For 13 crystals of three elements, I calculated the maximum atomic spin moment, volume per atom and formation energy with PBEsol, using VASP 6.6.1. The values are collected below. The mean atomic mass follows from the formula alone and was not calculated.

```
crystal,structure,max. spin moment of an atom (μB),volume per atom (Å³),mean atomic mass (u),formation energy (eV/atom)
Eu2AgGe,Heusler,6.50,24.52,121.1,-0.54
DyScTe2,R-3m,4.39,26.67,115.7,-1.37
Ni2CuPt,P3m1,0.71,12.15,94.0,0.04
FePtB,Ima2,2.23,10.55,87.2,-0.15
MnCdSe2,R3m,4.29,26.32,81.3,-0.38
Ba2EuSi6,P-3m1,6.47,22.95,66.1,-0.47
MnCoGe2,C2/m,0.85,12.97,64.8,-0.24
Co4NiCu5,Cm,1.58,10.87,61.2,0.14
Ba3Mn2S8,R-3m,1.71,24.08,59.9,-1.21
LaMn4Al8,I4/mmm,2.17,15.43,44.2,-0.30
NbVO4,I4_1md,1.62,10.78,34.6,-2.62
V3RuO8,Pmmm,0.24,9.72,31.8,-2.13
Ti3VO8,Cmmm,0.82,10.19,26.9,-2.95
```

The volume per atom and the maximum atomic spin moment broadly rise together. Crystals with a larger volume per atom mostly also have a larger maximum atomic spin moment. An exception is MnCoGe2: its volume per atom (12.97 Å³) is larger than that of FePtB (10.55 Å³), yet its maximum atomic spin moment (0.85 μB) is smaller than that of FePtB (2.23 μB). DyScTe2 and Eu2AgGe do not follow the tendency either. For DyScTe2 the volume per atom is larger (26.67 Å³, as opposed to 24.52 Å³ for Eu2AgGe), whereas its maximum atomic spin moment is smaller, 4.39 μB compared with 6.50 μB.